The table below lists the transverse speed of sound and density of 10 crystals of the Cu3Au type that contain tin, calculated with r2SCAN in VASP 6.6.1.

```
crystal,transverse speed of sound (km/s),density (g/cm³)
ThSn3,1.81,9.146
YSn3,1.65,7.143
Ni3Sn,2.99,9.749
CaSn3,1.95,6.168
LaSn3,1.99,7.465
Mn3Sn,2.45,7.057
CeSn3,2.08,7.971
La3Sn,1.86,6.916
Mg3Sn,2.84,3.618
Pt3Sn,1.93,17.870
```

Start with the extremes: the transverse speed of sound is highest for Ni3Sn, at 2.99 km/s, and lowest for YSn3, at 1.65 km/s. In this table, density and transverse speed of sound show no clear relation.